**Calculated mean nearest-neighbour distance, density of states near the Fermi level and Fermi velocity of crystals that contain carbon**

For 8 crystals that contain carbon, the mean nearest-neighbour distance, density of states near the Fermi level and Fermi velocity given here were obtained from r2SCAN+rVV10 calculations carried out with VASP. The mean atomic mass is fixed by the formula of each crystal and is therefore not a calculated quantity.

```
crystal	mean nearest-neighbour distance (Å)	DOS within 0.2 eV of the Fermi level (states/eV per atom)	mean atomic mass (u)	mean Fermi velocity (×10⁵ m/s)
HfTaC2 (P4/mmm)	2.264	0.25	95.87	8.6
HfNbC2 (P4/mmm)	2.269	0.28	73.85	7.6
SiSn2C (R3m)	2.143	0.41	69.38	7.3
Sn3C (P3m1)	2.356	0.43	92.04	6.6
GePbC2 (R3m)	2.050	0.34	75.96	5.0
Si3C (P3m1)	2.024	0.19	24.07	4.9
CO (zinc blende)	1.873	0.25	14.00	4.3
CrMoCN (P3m1)	2.078	0.50	43.49	4.1
```

In general, a higher mean atomic mass goes along with a larger mean nearest-neighbour distance in this set. This is not without exceptions. GePbC2, whose mean atomic mass of 75.96 u is higher than that of SiSn2C (69.38 u), has a mean nearest-neighbour distance of 2.050 Å, which is smaller than the 2.143 Å of SiSn2C. Of all the crystals in the table, Sn3C shows the largest mean nearest-neighbour distance (2.356 Å) and CO the smallest (1.873 Å).